## Films with (11-20) faces, computed density of states near the Fermi level, surface energy, mean nearest-neighbour distance and work function

For 10 films with (11-20) faces, density of states near the Fermi level, surface energy, mean nearest-neighbour distance and work function were calculated with PBE, using VASP. The results are tabulated below.

| crystal | crystal structure | film | DOS within 0.2 eV of the Fermi level (states/eV per atom) | surface energy (J/m²) | mean nearest-neighbour distance (Å) | work function (eV) |
|---|---|---|---|---|---|---|
| MgPtO2(11-20) | R-3m | 5.9 Å | 1.07 | 0.924 | 1.950 | 4.7 |
| NbMoN2(11-20) | P6_3/mmc | 4.3 Å | 0.59 | 2.458 | 2.067 | 3.8 |
| Al3CoNiAg(11-20) | P3m1 | 6.3 Å | 0.67 | 1.285 | 2.508 | 4.7 |
| MgFeB4(11-20) | P6/mmm | 9.0 Å | 0.43 | 1.764 | 1.914 | 4.2 |
| ZnPtAs2(11-20) | R3m | 8.2 Å | 0.34 | 0.197 | 2.452 | 4.8 |
| Co2NiSi6(11-20) | P-3m1 | 5.7 Å | 0.54 | 1.614 | 2.303 | 4.8 |
| TaNbCN(11-20) | P3m1 | 9.0 Å | 0.60 | 2.666 | 2.148 | 4.2 |
| NiTe2(11-20) | CdI2 type | 3.9 Å | 0.73 | 0.380 | 2.477 | 4.4 |
| FeNi(11-20) | R-3m | 3.8 Å | 1.11 | 2.162 | 2.377 | 4.2 |
| Ni2SeS(11-20) | P-6m2 | 5.4 Å | 0.81 | 0.435 | 2.285 | 5.0 |

The highest surface energy in the table belongs to TaNbCN(11-20) (2.666 J/m²), the lowest to ZnPtAs2(11-20) (0.197 J/m²). A larger work function generally goes with a lower surface energy, though not in every case. The tendency does not hold for Co2NiSi6(11-20) and NiTe2(11-20). Despite a larger work function (4.8 eV against 4.4 eV), Co2NiSi6(11-20) has a higher surface energy, 1.614 J/m² against 0.380 J/m².